Minimum direct gaps: results for crystals that contain boron

We ran rSCAN calculations in GPAW 26.7.0 for 10 crystals that contain boron. The table shows the resulting minimum direct gaps. Geometries were taken from an earlier relaxation with r2SCAN. Mean atomic masses come from the formulas, not from the calculations.

```
crystal           mean atomic mass (u)  minimum direct gap (eV)
Sc3InB2N6 (C2)                   29.61                     1.20
BN (rock salt)                   12.41                     6.49
Al2BAsP2 (P3m1)                  33.61                     0.86
Al2BAs3 (P3m1)                   48.26                     0.69
Al3GaB2N6 (P3m1)                 21.36                     4.11
B4PN3 (Pm)                       14.53                     1.93
Al3BP2N2 (P-4m2)                 22.71                     0.80
Ga3BP2N2 (P-4m2)                 38.74                     0.61
GaBAsP (Pmm2)                    46.61                     0.64
In2BAsP2 (Imm2)                  62.89                     0.89
```

- Of all crystals here, BN has the largest minimum direct gap (6.49 eV) and Ga3BP2N2 the smallest minimum direct gap (0.61 eV).
- A higher mean atomic mass tends to go with a smaller minimum direct gap.
- In2BAsP2 and Ga3BP2N2 break the trend. With 62.89 u, the mean atomic mass of In2BAsP2 is higher than the 38.74 u of Ga3BP2N2. The minimum direct gap of In2BAsP2 is larger, though: 0.89 eV against 0.61 eV.
- The mean minimum direct gap is 0.95 eV for the 6 crystals that contain phosphorus and 3.12 eV for the rest.

Some of these crystals exist only on paper. The calculations do not show whether they can all be made.